The following table gathers 15 nickel-doped crystals that contain oxygen. For each of them, the substitution energy, gap between filled and empty levels and maximum atomic spin moment were obtained by calculation with r2SCAN in VASP.

| crystal | crystal structure | defect | substitution energy (eV) | gap between filled and empty levels (eV) | max. spin moment of an atom (μB) |
|---|---|---|---|---|---|
| Li2TaNbO6 | R3 | Ni-doped, cell of 40 atoms | 3.90 | 0.000 | 1.5 |
| CrFeO3 | R-3 | Ni-doped, cell of 40 atoms | 1.49 | 0.000 | 4.0 |
| GaInO3 | P6_3/mmc | Ni-doped, cell of 40 atoms | 3.72 | 0.000 | 0.8 |
| MgZnO2 | P3m1 | Ni-doped, cell of 36 atoms | 2.17 | 0.000 | 1.6 |
| BiFeO3 | R3c | Ni-doped, cell of 30 atoms | 2.00 | 0.000 | 4.0 |
| ZnAlInO4 | Imma | Ni-doped, cell of 28 atoms | 1.40 | 0.220 | 0.8 |
| Li3AlGa2O6 | C2/m | Ni-doped, cell of 48 atoms | 4.63 | 0.308 | 0.9 |
| Cu2O | Pn-3m | Ni-doped, cell of 24 atoms | 0.38 | 0.469 | 0.7 |
| GeO2 | P3_121 | Ni-doped, cell of 27 atoms | 4.96 | 0.505 | 2.1 |
| BaCu2O2 | I4_1/amd | Ni-doped, cell of 30 atoms | 0.41 | 0.985 | 0.9 |
| Ga4CdO7 | C2/c | Ni-doped, cell of 24 atoms | 3.48 | 1.377 | 2.0 |
| NaFeO2 | P4_12_12 | Ni-doped, cell of 32 atoms | 2.11 | 1.514 | 3.8 |
| CoH4Cl2O2 | C2/m | Ni-doped, cell of 36 atoms | 0.00 | 1.602 | 2.7 |
| ZnH2O2 | – | Ni-doped, sheet, cell of 45 atoms | 0.78 | 2.361 | 1.7 |
| MgO | rock salt | Ni-doped, cell of 54 atoms | 3.63 | 3.280 | 1.6 |

Among the 3 crystals that contain iron, the mean maximum atomic spin moment is 3.9 μB. The remaining crystals have a mean of 1.4 μB. One looks in vain here for a clear link between the gap between filled and empty levels and the maximum atomic spin moment.

All defects considered here are neutral. Their energies refer to exchange of atoms with the pure elements.